## Calculated net spin moment per atom and density of states near the Fermi level for films that contain nickel

Listed here are 11 films that contain nickel together with their net spin moment per atom and density of states near the Fermi level, each obtained from a WC calculation in SIESTA.

| crystal | crystal structure | film | net moment per atom (μB) | DOS within 0.2 eV of the Fermi level (states/eV per atom) |
|---|---|---|---|---|
| MnFeNi(110) | – | 8 Å, Fe at the surface | 2.3 | 1.17 |
| Fe3Ni2(0001) | R-3m | 8.1 Å | 2.0 | 1.27 |
| MnFe2Ni3(110) | – | 10 Å, Mn at the surface | 1.8 | 0.75 |
| FeNi(110) | P4/mmm | 3.5 Å | 1.8 | 0.98 |
| MnNi2(110) | – | 8 Å, Ni at the surface | 1.5 | 1.14 |
| Fe2Ni3Ru(110) | – | 10 Å, Ru at the surface | 1.4 | 1.13 |
| AlFe2Ni3(110) | – | 10 Å, Al at the surface | 1.0 | 0.72 |
| CoNi2(0001) | P-3m1 | 18.0 Å | 1.0 | 1.22 |
| Mg3Ni2O5(001) | – | 10 Å, Ni at the surface | 0.4 | 0.24 |
| NiCu(110) | P4/mmm | 3.5 Å | 0.3 | 1.77 |
| NiCu3Pt(001) | – | 13 Å, Ni at the surface | 0.1 | 1.04 |

The density of states near the Fermi level and the net spin moment per atom show no clear relation in this table.